# Table of effective electron mass, bulk modulus, Poisson's ratio and shear modulus for crystals that contain oxygen

For each of 6 crystals that contain oxygen, the effective electron mass, bulk modulus, Poisson's ratio and shear modulus were calculated with optPBE-vdW in VASP 6.6.1 and entered in the table below.

```
crystal            structure  electron mass (mₑ)  bulk modulus (GPa)  Poisson's ratio  shear modulus (GPa)
SnPb3O6                   R3                 0.7                48.5           0.2917                23.48
ScIn2Cu3O6              C2/m                 0.6               122.5           0.3636                36.75
Sc2InCu3O6              C2/m                 0.7               128.0           0.3591                39.80
Mg2GeSnO6                 R3                 0.3               151.7           0.2654                84.39
BaSiO3      cubic perovskite                 0.2               178.7           0.2200               123.06
KLiTa2O6               Fm-3m                 0.4               193.1           0.2518               114.87
```

On the whole, the shear modulus is lower where the effective electron mass is larger. Sc2InCu3O6 and ScIn2Cu3O6 do not fit the pattern. With 0.7 mₑ, Sc2InCu3O6 has a larger effective electron mass than ScIn2Cu3O6 with 0.6 mₑ, yet the shear modulus of Sc2InCu3O6 (39.80 GPa) is higher than that of ScIn2Cu3O6 (36.75 GPa).